## Computed elastic constant C33 and mean nearest-neighbour distance for crystals that contain oxygen

Below are 10 crystals that contain oxygen with their elastic constant C33 and mean nearest-neighbour distance, each calculated with SevenNet-0 using SevenNet 0.13.0.

```
crystal	C33 (GPa)	mean nearest-neighbour distance (Å)
Ce2InO2 (I4/mmm)	108.9	2.569
Zr2NbO6 (I4/mmm)	393.6	2.201
La2ScTiO6 (P4/mmm)	247.4	2.146
ZnCdSn2O6 (R3)	158.5	2.087
SnO2 (I4_1/amd)	165.8	2.087
AlAgO2 (R-3m)	400.0	1.988
Ga2O3 (R-3c)	311.9	1.951
Ni3SeO6 (R3)	228.0	1.908
Li2NbVO6 (R3)	167.1	1.880
ZnSiO3 (R-3)	258.9	1.829
```

In these crystals, the elastic constant C33 does not follow the mean nearest-neighbour distance in any clear way. The table places Ce2InO2 at the top in mean nearest-neighbour distance with 2.569 Å and ZnSiO3 at the bottom with 1.829 Å.